The table below lists the mean nearest-neighbour distance and formation energy of 10 crystals of space group Imm2 that contain nitrogen, as calculated with PBEsol in the unnamed code. The column of mean atomic masses is derived from the formulas and not from the calculations.

| crystal | mean nearest-neighbour distance (Å) | mean atomic mass (u) | formation energy (eV/atom) |
|---|---|---|---|
| Ta2CN | 2.2267 | 97.0 | −0.8270 |
| Cs2NF | 2.8464 | 74.7 | −0.3707 |
| Ga2BiN3 | 2.0060 | 65.1 | −0.0129 |
| TaNb3N4 | 2.1865 | 64.5 | −1.3051 |
| Y2Sc2In3N7 | 2.2950 | 50.7 | −0.9980 |
| TiNb3N4 | 2.1813 | 47.8 | −1.3956 |
| LaSc3InN5 | 2.2299 | 45.9 | −1.3708 |
| InB2PN2 | 1.6457 | 32.6 | −0.4971 |
| GaB2PN2 | 1.6017 | 25.1 | −0.6054 |
| AlB2PN2 | 1.6010 | 17.9 | −0.7023 |

- The largest mean nearest-neighbour distance in the table belongs to Cs2NF (2.8464 Å), the smallest to AlB2PN2 (1.6010 Å).
- A larger mean nearest-neighbour distance is generally accompanied by a higher mean atomic mass in this table.
- Consider, as a counterexample, LaSc3InN5 and Ga2BiN3. The mean nearest-neighbour distance is 2.2299 Å for LaSc3InN5 and 2.0060 Å for Ga2BiN3, whereas the mean atomic mass is 45.9 u and 65.1 u, so the mean atomic mass of LaSc3InN5 is lower despite its larger mean nearest-neighbour distance.
- Although the mean nearest-neighbour distance of Ta2CN, 2.2267 Å, is close to that of TaNb3N4, 2.1865 Å, their mean atomic masses differ clearly: 97.0 u against 64.5 u.
- The mean nearest-neighbour distance increases steadily along AlB2PN2 1.6010 Å, GaB2PN2 1.6017 Å, InB2PN2 1.6457 Å, where one element is replaced by the next one down its group.